# Computed data for crystals of space group P2 that contain oxygen: lattice parameter c, Debye temperature, density and lattice parameter b

All values in the table were calculated with PET-OMAD-S in UPET 0.3.1 and give the lattice parameter c, Debye temperature, density and lattice parameter b of 9 crystals of space group P2 that contain oxygen.

```
crystal    c (Å)  elastic Debye temperature (K)  density (g/cm³)  b (Å)
LiAlW2O8   4.849                          457.8             7.15  5.591
CaZnW2O8   5.006                          300.6             6.97  5.836
TaVAl2O8   4.801                          592.5             5.95  5.419
TaAl2BiO8  4.954                          515.0             7.58  5.508
TaAl2PO8   4.725                          688.6             6.02  5.259
ZnCdW2O8   4.994                          328.5             7.93  5.836
YScTa2O8   5.173                          369.2             7.18  5.637
TaAl2SbO8  4.900                          609.0             6.67  5.442
CdHgW2O8   5.086                          254.4             8.77  5.925
```

As a tendency, a smaller lattice parameter b is found together with a higher Debye temperature. One exception is TaAl2SbO8, whose Debye temperature (609.0 K) is higher than that of TaVAl2O8 (592.5 K) while its lattice parameter b (5.442 Å) is larger than that of TaVAl2O8 (5.419 Å). Among these crystals, TaAl2PO8 has the highest Debye temperature, at 688.6 K, and CdHgW2O8 the lowest Debye temperature, at 254.4 K.